# Crystals of space group P3m1 compared by densities of states near the Fermi level

Calculations with optB88-vdW, run in SIESTA, supplied the densities of states near the Fermi level of the 7 crystals of space group P3m1 collected in the table below. These calculations started from structures already relaxed with r2SCAN+D3(BJ). Unlike the other columns, the mean atomic mass needs no calculation of this kind, since it comes straight from the formula.

```
crystal,mean atomic mass (u),DOS within 0.2 eV of the Fermi level (states/eV per atom)
ZrHfTeSe3,105.7,0.17
TaWSe3S,105.6,0.46
HfWSe3S,105.2,0.23
NbWSe3S,91.0,0.52
TiWSe3S,83.4,0.35
NbSnSe2S2,72.3,0.42
Al2In2SbN3,55.9,0.14
```

- The density of states near the Fermi level spans a range from 0.14 states/eV per atom for Al2In2SbN3 up to 0.52 states/eV per atom for NbWSe3S.
- Comparing the density of states near the Fermi level with the mean atomic mass reveals no obvious pattern among these crystals.
- The 4 crystals in the table that contain tungsten have a mean density of states near the Fermi level of 0.39 states/eV per atom, compared with 0.24 states/eV per atom for the rest.

The calculations leave aside whether these crystals can all be synthesised, and indeed some of them are known only on paper.